Crystals of space group P4/mmm that contain sulfur: density of states near the Fermi level, lattice parameter a and Fermi velocity

For 6 crystals of space group P4/mmm that contain sulfur I ran LDA calculations in VASP to get the density of states near the Fermi level, lattice parameter a and Fermi velocity. The values are in the table.

```
crystal  DOS within 0.2 eV of the Fermi level (states/eV per atom)  a (Å)  mean Fermi velocity (×10⁵ m/s)
SeS                                                          0.479   3.72                           14.56
GaCuS2                                                       0.355   3.50                            7.30
ZnHgSeS                                                      0.297   3.76                            7.00
ZnSnSeS                                                      0.232   3.84                            8.39
ZnPbSeS                                                      0.223   3.92                            7.50
CdSnTeS                                                      0.174   4.21                            7.98
```

Of all rows, CdSnTeS shows the largest lattice parameter a, at 4.21 Å. The smallest lattice parameter a belongs to GaCuS2, at 3.50 Å. The lattice parameter a and the density of states near the Fermi level tend to move in opposite directions in this table, although a few rows break the pattern. I note SeS as an exception. Against GaCuS2, it has the larger lattice parameter a (3.72 Å against 3.50 Å), while its density of states near the Fermi level is higher (0.479 states/eV per atom against 0.355 states/eV per atom).